### Crystals that contain aluminium: calculated elastic constant C11, volume per atom, Poisson's ratio and transverse speed of sound

The table below lists the elastic constant C11, volume per atom, Poisson's ratio and transverse speed of sound of 11 crystals that contain aluminium, calculated at the PET-OMat-S level with UPET.

| crystal | structure | C11 (GPa) | volume per atom (Å³) | Poisson's ratio | transverse speed of sound (km/s) |
|---|---|---|---|---|---|
| AlInAs2 | P4/mmm | 107 | 21.33 | 0.32 | 2.268 |
| TiAlInP3 | P3m1 | 109 | 22.96 | 0.35 | 2.587 |
| Al2CuAg | P-6m2 | 133 | 15.23 | 0.35 | 2.367 |
| AlGa2Co2 | P-3m1 | 221 | 13.76 | 0.28 | 3.118 |
| Al3CdNi12 | P4/mmm | 225 | 11.66 | 0.32 | 3.000 |
| HfAlPd6 | P4/mmm | 227 | 15.51 | 0.32 | 2.437 |
| Al2GaIn2N5 | R3m | 272 | 12.95 | 0.26 | 3.934 |
| Ta2AlCu | P4/mmm | 286 | 15.88 | 0.34 | 2.254 |
| Al3Co2Ir | P4/mmm | 297 | 12.35 | 0.26 | 3.531 |
| Sc3Al4GaN8 | R-3m | 451 | 9.78 | 0.23 | 5.666 |
| AlWN2 | P-3m1 | 558 | 9.38 | 0.24 | 4.334 |

A mean Poisson's ratio of 0.24 is found for the 3 crystals that contain nitrogen, against 0.32 for the remaining crystals. In general, a higher transverse speed of sound goes along with a lower Poisson's ratio in this set. Not all pairs follow the trend. For TiAlInP3, the transverse speed of sound is higher than for AlInAs2 (2.587 km/s against 2.268 km/s), while the Poisson's ratio of TiAlInP3 (0.35) is higher than that of AlInAs2 (0.32).